Calculated density of states near the Fermi level, defect formation energy and maximum shift of a host atom of carbon interstitials

Below are 10 carbon interstitials with their density of states near the Fermi level, defect formation energy and maximum shift of a host atom, calculated with PBEsol using VASP.

```
crystal,crystal structure,defect,DOS within 0.4 eV of the Fermi level (states/eV per atom),defect formation energy (eV),max. shift of a host atom (Å)
NbB2,P6/mmm,"C interstitial, cell of 25 atoms",0.3,6.22,0.19
TiN,NiAs type,"C interstitial, cell of 37 atoms",0.4,5.46,0.69
HfNb3C4,R-3m,"C interstitial, cell of 33 atoms",0.3,4.53,0.34
Zr3HfCN3,R3m,"C interstitial, cell of 33 atoms",0.3,4.15,0.35
TiCrC2,R-3m,"C interstitial, cell of 29 atoms",0.6,3.29,0.51
NbS,NiAs type,"C interstitial, cell of 37 atoms",0.6,3.14,0.71
W2C,P-31m,"C interstitial, cell of 28 atoms",0.6,1.23,0.13
FeNi,P4/mmm,"C interstitial, −4.5% biaxial strain in the (001) plane, cell of 33 atoms",0.9,1.02,0.14
CdPt3,Cu3Au type,"C interstitial, cell of 33 atoms",0.8,0.84,0.07
Ti4C3,C2/m,"C interstitial, +3% biaxial strain in the (10-10) plane, cell of 29 atoms",0.5,0.35,0.70
```

Of all entries, the C interstitial in NbB2 has the highest defect formation energy (6.22 eV) and the C interstitial in Ti4C3 the lowest defect formation energy (0.35 eV). On the whole, the density of states near the Fermi level drops as the defect formation energy rises, though not in every case. The C interstitial in TiN and the C interstitial in Zr3HfCN3 go against this. The C interstitial in TiN has the higher defect formation energy (5.46 eV against 4.15 eV), yet its density of states near the Fermi level is higher (0.4 states/eV per atom against 0.3 states/eV per atom). Crystals that contain niobium (3 of them) average 4.63 eV in defect formation energy, against 2.33 eV for the remainder.

The defects are neutral. Their energies are for atoms exchanged with the pure elements.